The table lists 10 point defects in crystals that contain silicon together with their density of states near the Fermi level, distance to the site's neighbours and change in volume per atom, calculated with PBEsol in VASP 6.6.1.

```
crystal,crystal structure,defect,DOS within 0.4 eV of the Fermi level (states/eV per atom),mean distance to neighbours (Å),change in volume (%)
CoNi3Si8,Pm-3m,"Al-doped, cell of 24 atoms",0.291,2.4751,4.5
WSiC2,P3m1,"Bi-doped, cell of 32 atoms",0.311,2.1865,3.5
NbSiC2,P-4m2,"P-doped, cell of 32 atoms",0.487,2.3692,2.4
Si4GeC,Pm,"Sb-doped, cell of 36 atoms",0.216,2.2499,1.2
Pt2Si,I4/mmm,"Ge-doped, cell of 24 atoms",0.266,2.5141,0.9
SiGe2Pb,R3m,"Bi-doped, cell of 28 atoms",0.205,2.7251,0.8
HfTi3Si4,Pm,6.25% Al,0.403,2.6404,0.8
NbSi2,P6_422,5.56% As,0.329,2.8697,0.5
Li2Si,R-3m,"Cd-doped, cell of 24 atoms",0.195,2.8835,0.2
ZrHfSi2,Pmc2_1,12.5% W,0.328,2.6875,-1.3
```

- Crystals with a larger change in volume per atom tend to have a smaller distance to the site's neighbours.
- Of Al-doped CoNi3Si8 and Sb-doped Si4GeC, it is Al-doped CoNi3Si8 that has the larger change in volume per atom (4.5 %, against 1.2 % for Sb-doped Si4GeC). Its distance to the site's neighbours, however, is larger: 2.4751 Å against 2.2499 Å.
- The 3 crystals that contain carbon have a mean change in volume per atom of 2.4 %. For the remaining crystals the mean is 0.9 %.
- Of all crystals listed, Al-doped CoNi3Si8 has the largest change in volume per atom (4.5 %) and ZrHfSi2 with 12.5% W the smallest (-1.3 %).